Crystals that contain hafnium, with computed density, mean nearest-neighbour distance and band gap

For 9 crystals that contain hafnium, the density, mean nearest-neighbour distance and band gap were calculated with LDA+U, using SIESTA 5.4.2, and the results are collected in the following table. Unlike the other columns, the mean atomic mass is obtained from the formula alone and was not calculated.

```
crystal     structure  density (g/cm³)  mean atomic mass (u)  mean nearest-neighbour distance (Å)  band gap (eV)
ZrHfTi6O16       Pmmm            5.202                  33.9                                1.960          2.236
HfSiO4         P6_3mc            3.326                  45.1                                1.667          5.349
HfTiO4          I-4m2            6.470                  48.4                                1.972          2.523
HfTiSn2O8         P-1            7.002                  49.3                                2.002          2.245
HfGeO4           Cmmm            8.066                  52.5                                1.935          1.409
BaSrHfTiO6        I-4            7.092                  54.7                                2.119          2.778
SrHfTiPbO6        I-4            8.199                  61.7                                2.094          2.787
HfWO5            I4mm            5.569                  63.2                                1.857          1.321
Hf2TiPb3O9         Pm            9.806                  78.0                                2.070          2.433
```

A tendency can be seen in the table: where the mean nearest-neighbour distance is larger, the density is usually higher too. Exceptions do occur. For HfTiO4, a mean nearest-neighbour distance of 1.972 Å is found together with a density of 6.470 g/cm³, and for HfGeO4, a mean nearest-neighbour distance of 1.935 Å together with a density of 8.066 g/cm³. Thus HfTiO4 has the larger mean nearest-neighbour distance, but its density is lower. Likewise, the tendency is not followed by BaSrHfTiO6 and Hf2TiPb3O9. For BaSrHfTiO6, a mean nearest-neighbour distance of 2.119 Å is found, against 2.070 Å for Hf2TiPb3O9, while the density of BaSrHfTiO6 (7.092 g/cm³) is lower than that of Hf2TiPb3O9 (9.806 g/cm³). The largest mean nearest-neighbour distance in the table is found for BaSrHfTiO6, at 2.119 Å, and the smallest mean nearest-neighbour distance for HfSiO4, at 1.667 Å.